## Calculated mean nearest-neighbour distance, surface energy, ionisation energy and minimum direct gap of films with (110) faces

Each of the 9 films with (110) faces in the table has its mean nearest-neighbour distance, surface energy, ionisation energy and minimum direct gap from a calculation with PBE, run in VASP.

```json
[
  {"crystal": "Ba2AgSb(110)", "crystal structure": "Heusler", "film": "11.8 Å", "mean nearest-neighbour distance (Å)": 3.526, "surface energy (J/m²)": 0.42, "ionisation energy (eV)": 2.922, "minimum direct gap (eV)": 0.478},
  {"crystal": "InSb(110)", "crystal structure": "zinc blende", "film": "18.8 Å", "mean nearest-neighbour distance (Å)": 2.863, "surface energy (J/m²)": 0.36, "ionisation energy (eV)": 4.504, "minimum direct gap (eV)": 0.250},
  {"crystal": "InAs(110)", "crystal structure": "zinc blende", "film": "4.4 Å", "mean nearest-neighbour distance (Å)": 2.623, "surface energy (J/m²)": 0.36, "ionisation energy (eV)": 5.102, "minimum direct gap (eV)": 1.525},
  {"crystal": "GaAs(110)", "crystal structure": "zinc blende", "film": "18.4 Å", "mean nearest-neighbour distance (Å)": 2.478, "surface energy (J/m²)": 0.57, "ionisation energy (eV)": 4.878, "minimum direct gap (eV)": 0.657},
  {"crystal": "TiCoSb(110)", "crystal structure": "half-Heusler", "film": "10.4 Å", "mean nearest-neighbour distance (Å)": 2.458, "surface energy (J/m²)": 1.74, "ionisation energy (eV)": 4.296, "minimum direct gap (eV)": 0.215},
  {"crystal": "GaP(110)", "crystal structure": "zinc blende", "film": "9.7 Å", "mean nearest-neighbour distance (Å)": 2.362, "surface energy (J/m²)": 0.75, "ionisation energy (eV)": 5.327, "minimum direct gap (eV)": 1.709},
  {"crystal": "Cs2GaAgF6(110)", "crystal structure": "Fm-3m", "film": "6.4 Å", "mean nearest-neighbour distance (Å)": 2.184, "surface energy (J/m²)": 0.27, "ionisation energy (eV)": 6.349, "minimum direct gap (eV)": 2.752},
  {"crystal": "AgBiO2(110)", "crystal structure": "Pmc2_1", "film": "10.6 Å", "mean nearest-neighbour distance (Å)": 2.180, "surface energy (J/m²)": 0.17, "ionisation energy (eV)": 4.307, "minimum direct gap (eV)": 1.755},
  {"crystal": "TaAlO4(110)", "crystal structure": "I4_1md", "film": "4.6 Å", "mean nearest-neighbour distance (Å)": 1.848, "surface energy (J/m²)": 0.94, "ionisation energy (eV)": 8.005, "minimum direct gap (eV)": 3.880}
]
```

As a rule, though not without exceptions, a larger mean nearest-neighbour distance goes with a smaller minimum direct gap in this table. The tendency does not hold for Ba2AgSb(110) and TiCoSb(110). The mean nearest-neighbour distance of Ba2AgSb(110) is larger (3.526 Å against 2.458 Å), but its minimum direct gap is larger (0.478 eV against 0.215 eV).